The table covers 21 films with (110) faces that contain sulfur. Each row gives electron affinity, ionisation energy and minimum direct gap as calculated with HSE06@PBE, using GPAW 26.7.0. These values use structures that I first relax with PBEsol.

| crystal | crystal structure | film | electron affinity (eV) | ionisation energy (eV) | minimum direct gap (eV) |
|---|---|---|---|---|---|
| Hg5Te3S2(110) | – | 12 Å, S at the surface | 5.079 | 5.56 | 0.482 |
| Sn3TeSe3S2(110) | – | 8 Å, Te at the surface | 4.807 | 5.76 | 0.970 |
| Zr3Sn3Te2S10(110) | – | 8 Å, Te at the surface | 4.973 | 6.06 | 1.085 |
| Hg5Se2S3(110) | – | 10 Å, Se at the surface | 4.584 | 5.77 | 1.191 |
| Ba3Pb2S5(110) | – | 11 Å, Pb at the surface | 4.427 | 5.72 | 1.316 |
| Pb5TeS4(110) | I4/m | 13.4 Å | 3.272 | 4.56 | 1.360 |
| SnS(110) | Pnma | 5.6 Å | 4.141 | 5.47 | 1.553 |
| Cd5S3O2(110) | – | 10 Å, O at the surface | 4.466 | 6.11 | 1.643 |
| ZrSnS4(110) | Imma | 7.7 Å | 4.907 | 6.76 | 1.879 |
| Cd2SeS(110) | – | 9 Å, S at the surface | 4.233 | 6.43 | 2.194 |
| InAgS2(110) | I-42d | 8.2 Å | 4.383 | 6.59 | 2.207 |
| Cd5Se2S3(110) | – | 10 Å, Se at the surface | 4.027 | 6.27 | 2.246 |
| SnS2(110) | I-42d | 10.2 Å | 4.647 | 7.24 | 2.600 |
| Ba3Sr2S5(110) | – | 11 Å, Sr at the surface | 2.152 | 4.81 | 2.677 |
| AgGaS2(110) | I-42d | 12.0 Å | 4.017 | 6.76 | 2.747 |
| Zn5Se3S2(110) | – | 10 Å, S at the surface | 3.603 | 6.43 | 2.830 |
| LiGaS2(110) | Pna2_1 | 10.1 Å | 3.003 | 5.99 | 2.982 |
| KInS2(110) | I-42d | 7.6 Å | 2.609 | 5.78 | 3.168 |
| SrCaS2(110) | – | 8 Å, Ca at the surface | 1.975 | 5.35 | 3.378 |
| ZrSiSO3(110) | – | 9 Å, S at the surface | 3.654 | 7.07 | 3.646 |
| Na2PS3(110) | C2/m | 5.6 Å | 1.641 | 5.72 | 4.312 |

The minimum direct gap is largest for Na2PS3(110), at 4.312 eV, and smallest for Hg5Te3S2(110), at 0.482 eV. On the whole, the electron affinity falls as the minimum direct gap rises: where the minimum direct gap is larger, the electron affinity tends to be smaller. Against this tendency, SnS2(110) has a larger minimum direct gap than Pb5TeS4(110) (2.600 eV against 1.360 eV) and yet a larger electron affinity (4.647 eV against 3.272 eV).